The densities of states at the Fermi level of crystals that contain chlorine

The table below lists the densities of states at the Fermi level of 9 crystals that contain chlorine, as calculated with PBE+D3(BJ) in GPAW. No calculation was needed for the mean atomic mass, which was derived from the formula of each crystal.

```
crystal	DOS at the Fermi level (states/eV per atom)	mean atomic mass (u)
ZrCl (zinc blende)	1.56	63.3
ZrCl (wurtzite)	1.30	63.3
SnCl3 (P-31m)	1.28	56.3
ZrCl3 (P-31m)	0.90	49.4
V2BrClO2 (Pmm2)	0.81	41.5
HfCl3 (P-31m)	0.74	71.2
TiCl3 (P-31m)	0.73	38.6
ZrCl (R-3m)	0.30	63.3
HfCl (R-3m)	0.24	107.0
```

Of the crystals in the table, ZrCl (zinc blende) had the highest density of states at the Fermi level, at 1.56 states/eV per atom, and HfCl the lowest, at 0.24 states/eV per atom. Knowing the mean atomic mass of a crystal in this table gave little indication of its density of states at the Fermi level. Along the series TiCl3 0.73 states/eV per atom, ZrCl3 0.90 states/eV per atom, HfCl3 0.74 states/eV per atom, steps down the group did not all move the density of states at the Fermi level in the same direction.